For 6 crystals with the fluorite structure that contain oxygen, the lattice parameter a and density given below were calculated with WC using SIESTA.

| crystal | a (Å) | density (g/cm³) |
|---|---|---|
| SiO2 | 4.57 | 4.174 |
| TiO2 | 4.79 | 4.822 |
| GeO2 | 4.83 | 6.180 |
| HfO2 | 5.04 | 10.915 |
| ZrO2 | 5.08 | 6.242 |
| SnO2 | 5.14 | 7.368 |

On the whole, the density increases with the lattice parameter a, though the trend admits exceptions. ZrO2 has a larger lattice parameter a than HfO2 (5.08 Å against 5.04 Å), yet its density is lower, at 6.242 g/cm³ against 10.915 g/cm³. Replacing one element by the heavier members of its group raises the lattice parameter a at every step: SiO2 4.57 Å, GeO2 4.83 Å, SnO2 5.14 Å. SnO2 shows the largest lattice parameter a in the table (5.14 Å), while SiO2 shows the smallest lattice parameter a (4.57 Å).